# Minimum direct gaps for a set of crystals that contain arsenic

The entries in the table are the minimum direct gaps of 12 crystals that contain arsenic, computed with PBEsol+SOC in GPAW 26.7.0. These calculations start from structures relaxed with r2SCAN, not with the method used for the properties themselves. The mean atomic mass is simply obtained from the formula, whereas the other values come from the calculations.

| crystal | structure | minimum direct gap (eV) | mean atomic mass (u) |
|---|---|---|---|
| KAs4ClO6 | P6/mmm | 3.32 | 39 |
| Al8As5P3 | Amm2 | 1.23 | 43 |
| KAs4BrO6 | P6/mmm | 3.13 | 43 |
| KAs4IO6 | P6/mmm | 2.80 | 47 |
| Al6GaAs6P | Cm | 1.54 | 51 |
| Al6GaSbAs6 | Cm | 1.00 | 57 |
| GaBAs2 | R3m | 0.24 | 58 |
| Ga2AsP | R3m | 0.89 | 61 |
| Ga8As5P3 | Amm2 | 0.84 | 64 |
| AlIn2AsP2 | P3m1 | 0.45 | 66 |
| GaBSbAs | R3m | 0.64 | 69 |
| Ga2BSbAs2 | P3m1 | 0.58 | 70 |

The largest minimum direct gap in the table belongs to KAs4ClO6 (3.32 eV), the smallest to GaBAs2 (0.24 eV). The mean atomic mass and the minimum direct gap run roughly against each other: a higher mean atomic mass usually comes with a smaller minimum direct gap. An exception is found in GaBSbAs and GaBAs2, where the crystal with the higher mean atomic mass, GaBSbAs (69 u against 58 u), has the larger minimum direct gap, 0.64 eV against 0.24 eV. Only one element differs between the members of the series KAs4ClO6 3.32 eV, KAs4BrO6 3.13 eV, KAs4IO6 2.80 eV, moving down a group, and the minimum direct gap decreases throughout.